Listed here are 11 crystals that contain silicon together with their mean nearest-neighbour distance, minimum optical phonon frequency and maximum zone-centre phonon frequency without LO shift, which were computed with PET-OMat-S using UPET 0.3.1. The mean atomic mass is fixed by the formula of each crystal and is therefore not a calculated quantity.

| crystal | structure | mean nearest-neighbour distance (Å) | mean atomic mass (u) | min. optical phonon at Γ (cm⁻¹) | max. phonon at Γ, no LO shift (cm⁻¹) |
|---|---|---|---|---|---|
| SiC5N8 | R-3m | 1.4514 | 14.30 | −701 | 1285.1 |
| ZrSi5N8 | Pm | 1.7612 | 24.55 | 46 | 1069.0 |
| WSiGeO6 | P2 | 1.7076 | 42.28 | 38 | 968.1 |
| NbCrSiC | R3m | 2.1931 | 46.25 | 120 | 640.4 |
| Ti2NbMoSi8 | Pmm2 | 2.5126 | 42.44 | 56 | 445.2 |
| Zr2TiWSi4 | Pmm2 | 2.6056 | 65.81 | 71 | 394.3 |
| ZrTi2CoSi4 | Pmm2 | 2.4573 | 44.78 | 32 | 393.4 |
| CoPt2Si6 | P-3m1 | 2.3863 | 68.62 | 36 | 384.3 |
| TaMoSi3Ge | Amm2 | 2.6745 | 72.30 | 137 | 364.3 |
| Ni2PdPtSi2Ge2 | Pm | 2.3722 | 77.54 | 96 | 359.8 |
| SrZn2Si2 | P-3m1 | 2.6299 | 54.91 | 28 | 269.9 |

The mean nearest-neighbour distance and the maximum zone-centre phonon frequency without LO shift tend to move in opposite directions: where the mean nearest-neighbour distance is larger, the maximum zone-centre phonon frequency without LO shift is mostly lower. Zr2TiWSi4 and Ni2PdPtSi2Ge2 go against this: Zr2TiWSi4 has the larger mean nearest-neighbour distance of the two (2.6056 Å against 2.3722 Å), yet its maximum zone-centre phonon frequency without LO shift is higher (394.3 cm⁻¹ against 359.8 cm⁻¹). The mean nearest-neighbour distance ranges from 1.4514 Å for SiC5N8 up to 2.6745 Å for TaMoSi3Ge. As is customary, imaginary phonon frequencies appear in the table as negative numbers, and each of them signals that the structure cannot be stable as it stands.